For each of 10 point defects in crystals that contain arsenic, the file records the maximum atomic spin moment and change in volume per atom as calculated with PBEsol using VASP.

```json
[
  {"crystal": "Na3AsSe3", "crystal structure": "R3c", "defect": "Ge-doped, cell of 28 atoms", "max. spin moment of an atom (μB)": 0.2, "change in volume (%)": 0.44},
  {"crystal": "K3Li3AsP", "crystal structure": "R3m", "defect": "Sn-doped, cell of 32 atoms", "max. spin moment of an atom (μB)": 0.3, "change in volume (%)": 3.00},
  {"crystal": "Mg4AsBr3Cl2", "crystal structure": "P-62m", "defect": "Te-doped, cell of 30 atoms", "max. spin moment of an atom (μB)": 0.3, "change in volume (%)": 1.18},
  {"crystal": "Li2Fe2AsP", "crystal structure": "P4mm", "defect": "Co-doped, cell of 24 atoms", "max. spin moment of an atom (μB)": 0.3, "change in volume (%)": -0.10},
  {"crystal": "CsFe2SiAs", "crystal structure": "I4mm", "defect": "Rb-doped, cell of 25 atoms", "max. spin moment of an atom (μB)": 1.4, "change in volume (%)": -0.89},
  {"crystal": "NiAs2O4", "crystal structure": "P4_2/mbc", "defect": "Sn-doped, cell of 28 atoms", "max. spin moment of an atom (μB)": 1.5, "change in volume (%)": -0.28},
  {"crystal": "SrMn2As2", "crystal structure": "P-3m1", "defect": "P-doped, cell of 30 atoms", "max. spin moment of an atom (μB)": 2.4, "change in volume (%)": -1.13},
  {"crystal": "GaAs", "crystal structure": "wurtzite", "defect": "25% Fe", "max. spin moment of an atom (μB)": 2.7, "change in volume (%)": -3.17},
  {"crystal": "Mn3CuAs2", "crystal structure": "P4mm", "defect": "12.5% P", "max. spin moment of an atom (μB)": 3.1, "change in volume (%)": -1.32},
  {"crystal": "EuMnCoAs2", "crystal structure": "I-4m2", "defect": "25% Ge", "max. spin moment of an atom (μB)": 6.5, "change in volume (%)": -0.38}
]
```

In most cases, the entries with a larger maximum atomic spin moment are those with a smaller change in volume per atom. One counter-example is Sn-doped K3Li3AsP, whose maximum atomic spin moment of 0.3 μB is larger than the 0.2 μB of Ge-doped Na3AsSe3. Even so, its change in volume per atom is larger, at 3.00 % compared with 0.44 %. EuMnCoAs2 with 25% Ge and P-doped SrMn2As2 also run against the trend. At 6.5 μB, the maximum atomic spin moment of EuMnCoAs2 with 25% Ge is larger than that of P-doped SrMn2As2, which is 2.4 μB. Even so, EuMnCoAs2 with 25% Ge has the larger change in volume per atom: -0.38 %, compared with -1.13 % for P-doped SrMn2As2.